### Crystals that contain nickel: calculated net spin moments per atom

For 21 crystals that contain nickel, the net spin moments per atom given below were calculated with LDA using FLEUR MaX-R8.1. A relaxation with PBEsol preceded these calculations and fixed the structures. The formula alone fixes the mean atomic mass, so this column is not a calculated result.

```
crystal	structure	net moment per atom (μB)	mean atomic mass (u)
Mn2CoNi	Pmmm	0.000	56.9
CoNi2PtMo4	P4/mmm	0.000	94.4
MnCoNi2	Pmmm	0.000	57.8
MnCoNi4Pt2Mo8	I4/mmm	0.053	94.2
La2NiO4	I4/mmm	0.060	57.2
NiAg	R-3m	0.123	83.3
NiAs2O6	P-31m	0.222	33.8
Ni6PdPt	P4/mmm	0.573	81.7
FeNi6Pt	P4/mmm	0.829	75.4
CoNi3	R-3m	0.837	58.8
MnFeNi9Pd	Amm2	0.865	62.1
Co2Ni2Pd	R-3m	0.982	68.3
MnNiPd2	Pmm2	0.998	81.6
CoNi	Fd-3m	1.100	58.8
CoNi	Imma	1.109	58.8
MnFeCo3Ni3	P4mm	1.124	58.0
MnFe2Ni9	Cmmm	1.170	57.9
Fe3CoNi8	C2/m	1.196	58.0
Fe3Co2Ni6Pt	Pm	1.206	69.4
MnFe2Ni3	C2/m	1.328	57.1
Fe3Co3Ni2	P2/m	1.548	57.7
```

No clear link between net spin moment per atom and mean atomic mass can be seen in these values. Averaged over the 8 crystals that contain iron, the net spin moment per atom is 1.158 μB. For the remaining crystals the mean is 0.466 μB.